Table of band gaps for crystals that contain boron

Below are the band gaps of 8 crystals that contain boron. They were calculated with PBE+D3. The program was GPAW. All structures had already been relaxed with PBE. This is a different method from the one used for the values. Mean atomic mass comes directly from the formula. The calculations do not produce it.

| crystal | structure | mean atomic mass (u) | band gap (eV) |
|---|---|---|---|
| BAsO4 | I-4 | 24.95 | 4.565 |
| InBSbP | P3m1 | 69.59 | 0.250 |
| Al2BAsN4 | Pm | 24.47 | 1.313 |
| Al2GaBN4 | Pm | 23.82 | 3.597 |
| Al4B4Sb5As3 | P3m1 | 61.55 | 0.000 |
| AlB3N4 | P3m1 | 14.43 | 3.598 |
| Al2GaBSb4 | Pm | 77.69 | 0.000 |
| GaInBAs3 | P3m1 | 70.02 | 0.000 |

In mean atomic mass, BAsO4 and Al2BAsN4 hardly differ (24.95 u and 24.47 u). In band gap they differ clearly (4.565 eV and 1.313 eV). Crystals with a higher mean atomic mass mostly have a smaller band gap. BAsO4 and Al2GaBN4 form an exception. BAsO4 has the higher mean atomic mass of the two, with 24.95 u against 23.82 u. Its band gap, however, is larger, with 4.565 eV against 3.597 eV.